Calculations with PBE+D3 in CP2K gave the bulk modulus and density shown here. The table contains 12 crystals of space group P4/mmm that contain iodine.

```
crystal     bulk modulus (GPa)  density (g/cm³)
NaLaPI                    47.1              4.5
K4HI3                     11.7              2.7
Cs2IBr                    11.7              4.1
Rb2IBr                    12.9              3.8
K2IBr                     14.3              3.2
NaLaAsI                   43.9              4.9
BaLi4Se2I2                23.4              3.6
NaLaSbI                   39.0              5.0
SrLi4Se2I2                25.1              3.5
CaLi4Se2I2                26.3              3.4
Li4PbSe2I2                25.6              4.4
NaLaBiI                   35.4              5.9
```

The bulk modulus mostly rises with the density. Crystals with a higher density usually show a higher bulk modulus. Cs2IBr and CaLi4Se2I2 go against this tendency. Cs2IBr has the higher density of the two (4.1 g/cm³ against 3.4 g/cm³). Yet its bulk modulus is lower (11.7 GPa against 26.3 GPa).